### On the maximum atomic spin moment and formation energy of crystals of space group P2

We calculated the maximum atomic spin moment and formation energy of 7 crystals of space group P2 with PBE+U, using VASP, and the results are given below.

```
crystal      max. spin moment of an atom (μB)  formation energy (eV/atom)
KSr3V4O12                                 1.0                       -2.77
NaV6CuO12                                 1.9                       -2.28
YCoW2O8                                   2.7                       -2.44
LiCr3O6                                   2.9                       -2.10
Li4Cr3CoO8                                2.9                       -2.25
MnGa7Bi4O18                               3.9                       -2.05
Li4FeTe3O12                               4.3                       -1.81
```

The smallest maximum atomic spin moment in the table belonged to KSr3V4O12 (1.0 μB), the largest to Li4FeTe3O12 (4.3 μB). Where the formation energy was higher, the maximum atomic spin moment was usually larger too.

This did not hold for NaV6CuO12 and YCoW2O8. NaV6CuO12 had a higher formation energy (-2.28 eV/atom, against -2.44 eV/atom for YCoW2O8), and yet its maximum atomic spin moment was smaller: 1.9 μB against 2.7 μB. The mean maximum atomic spin moment was 3.4 μB for the 3 crystals that contain lithium, against 2.4 μB for the rest.